**Calculated basal-plane thermal expansion coefficient at 300 K, effective hole mass, heat capacity at 300 K and elastic constant C13 of crystals that contain yttrium**

The table below collects the calculated basal-plane thermal expansion coefficient at 300 K, effective hole mass, heat capacity at 300 K and elastic constant C13 of 9 crystals that contain yttrium, obtained with PBEsol in Quantum ESPRESSO.

```
crystal  structure  basal-plane thermal expansion coefficient at 300 K (×10⁻⁶/K)  hole mass (mₑ)  isobaric heat capacity at 300 K (J/(K·mol of atoms))  C13 (GPa)
YPO4      I4_1/amd                                                             4             2.8                                                    17       98.2
YScAlN3       P3m1                                                             9             2.0                                                    20       97.8
LiYS2         R-3m                                                            16             0.9                                                    24       25.2
RbYS2         R-3m                                                            12             0.5                                                    24       26.2
LiYSe2        R-3m                                                            17             0.6                                                    24       23.3
KYSe2         R-3m                                                            13             0.4                                                    25       21.9
LiYTe2        R-3m                                                            18             0.4                                                    25       20.7
CsYTe2        R-3m                                                            14             0.3                                                    25       19.7
RbYTe2        R-3m                                                            14             0.3                                                    25       19.2
```

The elastic constant C13 ranges from 19.2 GPa for RbYTe2 to 98.2 GPa for YPO4. Where the effective hole mass is larger, the elastic constant C13 is usually higher too. For LiYS2, the effective hole mass of 0.9 mₑ exceeds the 0.5 mₑ of RbYS2, yet its elastic constant C13 is lower, 25.2 GPa against 26.2 GPa, contrary to the trend. In the series LiYS2 25.2 GPa, LiYSe2 23.3 GPa, LiYTe2 20.7 GPa, the elastic constant C13 decreases steadily from one member to the next.